**A table of lattice parameter a and density for crystals with the rock-salt structure**

We calculated the lattice parameter a and density of 10 crystals with the rock-salt structure with BEEF-vdW, using VASP 6.6.1, and list them in the table.

```
crystal	a (Å)	density (g/cm³)
NiO	4.25	6.47
CdS	5.54	5.63
CdO	4.81	7.67
PbTe	6.64	7.61
InTe	6.38	6.20
LaTe	6.52	6.38
BaS	6.49	4.12
ScS	5.23	3.57
PbSe	6.28	7.69
PbS	6.06	7.16
```

For these crystals, there is no evident connection between the density and the lattice parameter a. The series PbS 7.16 g/cm³, PbSe 7.69 g/cm³, PbTe 7.61 g/cm³ changes only one element, each time for the next one down the group, but the density goes up at some steps and down at others. Of the crystals in the table, PbSe has the highest density, at 7.69 g/cm³, while ScS has the lowest, at 3.57 g/cm³.